## Mean nearest-neighbour distance and density calculated for crystals of three elements

For 19 crystals of three elements, the mean nearest-neighbour distance and density were calculated with MACE-MPA-0 using MACE and are given below. The mean atomic mass is not a calculated result but follows directly from the formula.

| crystal | mean atomic mass (u) | mean nearest-neighbour distance (Å) | density (g/cm³) |
|---|---|---|---|
| Cd2SeS (Pmmn) | 83.96 | 2.76 | 6.259 |
| BaEuO2 (P4/mmm) | 80.32 | 2.69 | 6.825 |
| Cd2Re2O7 (Fd-3m) | 64.48 | 2.03 | 8.469 |
| Nb2CN (Pmmm) | 52.96 | 2.20 | 7.855 |
| Li4Mg3Hg (Im-3m) | 37.66 | 2.93 | 3.246 |
| NaLi2Pb (Heusler) | 61.02 | 3.06 | 4.587 |
| RbFe2S3 (Cmcm) | 48.89 | 2.34 | 3.676 |
| PrTiO3 (R-3c) | 47.35 | 2.10 | 6.364 |
| CdCuS2 (P3m1) | 60.02 | 2.37 | 4.593 |
| MgZn2O3 (I-4m2) | 33.84 | 2.00 | 4.550 |
| MgWO4 (P2/c) | 45.36 | 1.92 | 6.538 |
| MnCdTe2 (C2/m) | 105.64 | 2.94 | 6.558 |
| Mn3GaCo4 (P4/mmm) | 58.78 | 2.49 | 8.204 |
| FeSO4 (Cmcm) | 25.32 | 1.58 | 3.415 |
| W2SeO9 (P4/mmm) | 49.22 | 1.90 | 5.848 |
| Ti2VC3 (I4/mmm) | 30.45 | 2.11 | 5.170 |
| La4Pt3O10 (I4/mmm) | 76.52 | 2.18 | 9.070 |
| NiRu2Si6 (Immm) | 47.70 | 2.36 | 5.509 |
| GaWP (C2) | 94.85 | 2.48 | 11.006 |

- Crystals with a higher mean atomic mass mostly have a higher density as well.
- NaLi2Pb does not follow this tendency: its mean atomic mass is higher than that of MgWO4 (61.02 u compared with 45.36 u), yet its density is lower (4.587 g/cm³ compared with 6.538 g/cm³).
- Despite heavier atoms, NaLi2Pb is less dense than MgWO4. The reason is the larger volume per atom in NaLi2Pb: 22.088 Å³, against 11.520 Å³.
- Another case is Cd2SeS, whose mean atomic mass (83.96 u) is higher than that of Mn3GaCo4 (58.78 u), while its density (6.259 g/cm³) is lower than that of Mn3GaCo4 (8.204 g/cm³).
- Although its atoms are heavier, Cd2SeS is less dense than Mn3GaCo4 because they take up more room, with a volume per atom of 22.275 Å³ against 11.897 Å³.
- The highest density belongs to GaWP (11.006 g/cm³). The lowest belongs to Li4Mg3Hg (3.246 g/cm³).
- A mean density of 4.486 g/cm³ is found for the 4 crystals that contain sulfur, against 6.653 g/cm³ for the remaining ones.